Calculated values of the volume per atom and Poisson's ratio are reported here for 13 crystals that contain titanium. All calculations were carried out in UPET at the PET-OMat-S+D3(BJ) level.

\begin{tabular}{lrr}
\hline
crystal & volume per atom (Å³) & Poisson's ratio \\
\hline
TiSnS4 (Imma) & 21.032 & 0.244 \\
TiSiC2 (P6\_3mc) & 11.614 & 0.317 \\
TiO2 (Fd-3m) & 24.619 & 0.415 \\
Li2TiWO6 (R3) & 10.063 & 0.242 \\
TiWBi2O8 (C2) & 12.946 & 0.319 \\
Ti4BrN4Cl3 (Fmm2) & 16.882 & 0.200 \\
HfTiS4 (P-3m1) & 19.953 & 0.218 \\
ZrTiCo2P2 (P-4m2) & 13.974 & 0.265 \\
TiCoBi (half-Heusler) & 17.612 & 0.291 \\
TiS3 (P2\_1/m) & 17.622 & 0.255 \\
Ca2Ti2MnO8 (C2/m) & 12.114 & 0.320 \\
Zr2TiZn3N6 (P31m) & 11.718 & 0.335 \\
Ca2TiMn2O8 (C2/m) & 11.994 & 0.308 \\
\hline
\end{tabular}

The values show no evident connection between the Poisson's ratio and the volume per atom. The lowest Poisson's ratio was calculated for Ti4BrN4Cl3 and the highest for TiO2, with values of 0.200 and 0.415 respectively. The 3 crystals that contain sulfur have a mean Poisson's ratio of 0.239. For the others, the mean is 0.301. The Poisson's ratio is nearly the same for TiSnS4 (0.244) and Li2TiWO6 (0.242), but the volume per atom differs clearly: 21.032 Å³ against 10.063 Å³.